For each of 18 crystals of two elements, the table gives the minimum direct gap and mean nearest-neighbour distance as calculated with SCAN in VASP.

```
crystal               minimum direct gap (eV)  mean nearest-neighbour distance (Å)
Rb2O (antifluorite)                     2.447                               2.9162
Si5Ge3 (Cmm2)                           0.576                               2.3742
MgSe (zinc blende)                      3.336                               2.5660
Rb2Se (antifluorite)                    2.467                               3.4765
BN (zinc blende)                        9.512                               1.5620
ZnO (zinc blende)                       1.059                               1.9711
InI (zinc blende)                       2.489                               3.3960
AlAs (wurtzite)                         2.240                               2.4531
SiGe2 (C2/m)                            1.287                               2.3832
GaN (wurtzite)                          2.227                               1.9475
MgS (wurtzite)                          4.185                               2.4415
CaSe (rock salt)                        3.468                               2.9665
Si3N4 (P6_3/m)                          5.192                               1.7289
PbBr2 (rutile)                          2.973                               3.0079
ZrO2 (P4_2/nmc)                         4.685                               2.0751
YN (rock salt)                          1.002                               2.4454
AgBr (rock salt)                        3.144                               2.8807
GaN (zinc blende)                       2.033                               1.9502
```

The largest mean nearest-neighbour distance in the table belongs to Rb2Se, at 3.4765 Å, and the smallest to BN, at 1.5620 Å. Judged from this table, mean nearest-neighbour distance and minimum direct gap are not related in any obvious manner.